Point defects in crystals that contain phosphorus and their maximum atomic spin moment and maximum gap near the Fermi level

So what's in the table: 13 point defects in crystals that contain phosphorus, with maximum atomic spin moment and maximum gap near the Fermi level for each, worked out using HSE06 in the unnamed plane-wave code. The geometries come from an earlier relaxation with r2SCAN.

| crystal | crystal structure | defect | max. spin moment of an atom (μB) | max. gap near the Fermi level (eV) |
|---|---|---|---|---|
| Na3InP2O8 | C2/m | Na vacancy (6-fold site), cell of 41 atoms | 0.112 | 5.110 |
| CuPN2 | I-42d | Ga-doped, cell of 32 atoms | 0.234 | 2.665 |
| MgGeP2 | I-42d | Ag-doped, cell of 40 atoms | 0.136 | 1.339 |
| InP | zinc blende | Fe-doped, cell of 32 atoms | 3.810 | 1.238 |
| Al2AsP | P3m1 | Al vacancy (site 5 of 6), cell of 47 atoms | 0.172 | 1.203 |
| Al5In2As4P3 | R3m | Sn-doped, cell of 42 atoms | 0.173 | 1.164 |
| Al4Ga3P7 | R3m | Pb-doped, cell of 42 atoms | 0.106 | 1.135 |
| TiPBr | – | P-on-Ti antisite, sheet, cell of 36 atoms | 0.127 | 1.118 |
| Ga2InP3 | I-4m2 | Pb-doped, cell of 30 atoms | 0.101 | 1.086 |
| Cu2AgPS4 | Pmn2_1 | Sb-doped, cell of 32 atoms | 0.213 | 0.952 |
| Al4Ga3AsP6 | R3m | Al vacancy (site 4 of 4), cell of 41 atoms | 0.405 | 0.934 |
| CdGeP2 | I-42d | 6.25% Si | 0.261 | 0.849 |
| GaP | R-3m | P interstitial, cell of 29 atoms | 0.170 | 0.237 |

There's no obvious trend connecting maximum atomic spin moment with maximum gap near the Fermi level in these data. The largest maximum atomic spin moment in the table belongs to Fe-doped InP, at 3.810 μB, and the smallest to Pb-doped Ga2InP3, at 0.101 μB.